For 9 crystals that contain selenium, the net spin moments per atom were calculated with r2SCAN+rVV10, using VASP. The results are given in the following table. Structural relaxation had been carried out earlier with PBEsol, not with the method of these calculations. Unlike the other columns, the mean atomic mass was not calculated but derived from the formula.

| crystal | net moment per atom (μB) | mean atomic mass (u) |
|---|---|---|
| EuPbTeSe (R3m) | 1.8 | 141 |
| VSe (NiAs type) | 1.3 | 65 |
| BaFe2Se4 (I4/m) | 0.9 | 81 |
| Li2CrSe2 (P-4m2) | 0.8 | 45 |
| Fe3Se4 (C2/m) | 0.6 | 69 |
| Li2CoSe2 (P-4m2) | 0.6 | 46 |
| Ba2FeMoSe6 (I4/m) | 0.6 | 90 |
| La2AlFeSe6 (Fm-3m) | 0.4 | 83 |
| Li2FeP2Se6 (P312) | 0.4 | 55 |

The values of the mean atomic mass and of the net spin moment per atom appear unrelated in this table. The mean net spin moment per atom is 0.6 μB among the 5 crystals that contain iron and 1.1 μB among the remainder.